### Calculated density and volume per atom of crystals of three elements

The table lists the calculated density and volume per atom of 14 crystals of three elements, obtained with rVV10 in the unnamed code. The mean atomic mass is not a calculated result but follows from the chemical formula.

\begin{tabular}{lrrr}
\hline
crystal & density (g/cm³) & mean atomic mass (u) & volume per atom (Å³) \\
\hline
SnSb2Te4 (R-3m) & 6.076 & 124.7 & 34.07 \\
Al2Ge2Te5 (P-3m1) & 5.450 & 93.0 & 28.34 \\
Ti3WTe8 (P-6m2) & 6.649 & 112.4 & 28.06 \\
Bi4Se3S3 (Pm) & 6.987 & 116.9 & 27.78 \\
Ge3PbSe4 (Pm) & 5.623 & 92.6 & 27.35 \\
GeSnS3 (P2\_1/c) & 3.795 & 57.5 & 25.16 \\
ZrSeS (P1) & 4.535 & 67.4 & 24.69 \\
ZrTiSe6 (Pm) & 5.373 & 76.6 & 23.68 \\
Ge2SeS (Pmc2\_1) & 4.508 & 64.1 & 23.60 \\
Ga2BrN (P-6m2) & 4.433 & 58.3 & 21.85 \\
GeSn3O4 (Cm) & 5.726 & 61.6 & 17.86 \\
Cu2SO4 (Fddd) & 4.096 & 31.9 & 12.92 \\
InB2N3 (C2/m) & 4.400 & 29.7 & 11.23 \\
H3C4O (P2\_1/c) & 1.409 & 8.4 & 9.88 \\
\hline
\end{tabular}

Density and mean atomic mass tend to rise together, a higher density mostly going with a higher mean atomic mass. Although the density of GeSn3O4 is higher than that of ZrTiSe6 (5.726 g/cm³ against 5.373 g/cm³), its mean atomic mass is lower (61.6 u against 76.6 u). In ZrTiSe6 the volume per atom is 23.68 Å³, against 17.86 Å³ in GeSn3O4. This difference makes ZrTiSe6 less dense than GeSn3O4, even though its atoms are heavier.